Calculated formation energy and maximum atomic spin moment of crystals that contain oxygen

For 9 crystals that contain oxygen, the formation energy and maximum atomic spin moment were calculated with PBE using Quantum ESPRESSO, and the results are given below. The mean atomic mass is not a calculated result but follows directly from the chemical formula.

| crystal | structure | formation energy (eV/atom) | mean atomic mass (u) | max. spin moment of an atom (μB) |
|---|---|---|---|---|
| Mn2HgO4 | Fddd | −1.2648 | 53 | 3.1 |
| Mn2CoSnO6 | R3 | −1.3738 | 38 | 3.6 |
| Li2CrFeO4 | I-4m2 | −1.7718 | 23 | 3.6 |
| LiScMn2O4 | Pmmm | −2.0033 | 28 | 2.5 |
| CaMn2O4 | Fddd | −2.1006 | 31 | 3.1 |
| Ti2FeCoO6 | R3 | −2.1729 | 31 | 3.5 |
| VP2O7 | P2_1 | −2.2045 | 22 | 0.8 |
| Ca2LaFeO6 | R-3 | −2.3906 | 37 | 2.3 |
| TiTa2NbO8 | Cmmm | −2.6896 | 53 | 0.3 |

In general, a higher formation energy goes with a larger maximum atomic spin moment in this table, although the relation does not hold for every pair. An exception to this tendency is Mn2HgO4: its formation energy is higher than that of Li2CrFeO4 (−1.2648 eV/atom against −1.7718 eV/atom), yet its maximum atomic spin moment is smaller (3.1 μB against 3.6 μB). Another exception is given by LiScMn2O4 and Ti2FeCoO6. Although the formation energy of LiScMn2O4 is higher than that of Ti2FeCoO6 (−2.0033 eV/atom against −2.1729 eV/atom), the maximum atomic spin moment of LiScMn2O4 is smaller (2.5 μB against 3.5 μB). Ti2FeCoO6 and VP2O7 have nearly the same formation energy (−2.1729 eV/atom and −2.2045 eV/atom), but clearly different values of the maximum atomic spin moment (3.5 μB and 0.8 μB).